### Table of bulk modulus and Poisson's ratio for crystals of space group C2/m that contain tin

The bulk modulus and Poisson's ratio in this table belong to 10 crystals of space group C2/m that contain tin and result from calculations with PBEsol in the unnamed code.

```
crystal	bulk modulus (GPa)	Poisson's ratio
MnRu5Sn6	146.9	0.3056
Lu2Sn2O7	116.6	0.3575
NiCuAg2Sn4	88.2	0.3236
Si4Sn	79.1	0.2405
Si3Sn	76.4	0.2422
SiSn	61.9	0.2454
Sn5PbS6	59.6	0.2700
CdSn5Se6	55.9	0.3072
GeSn2Se4	47.1	0.3457
GeSn2Te4	36.2	0.3258
```

Knowing the Poisson's ratio of a crystal here tells you little about its bulk modulus. Averaged over the 3 crystals that contain silicon, the Poisson's ratio comes to 0.2427. The other crystals give a mean of 0.3193. Lu2Sn2O7 has the highest Poisson's ratio in the table, 0.3575, and Si4Sn has the lowest, 0.2405. The Poisson's ratio is 0.3236 for NiCuAg2Sn4 and 0.3258 for GeSn2Te4, almost equal. The bulk modulus, however, is 88.2 GPa for NiCuAg2Sn4 and 36.2 GPa for GeSn2Te4.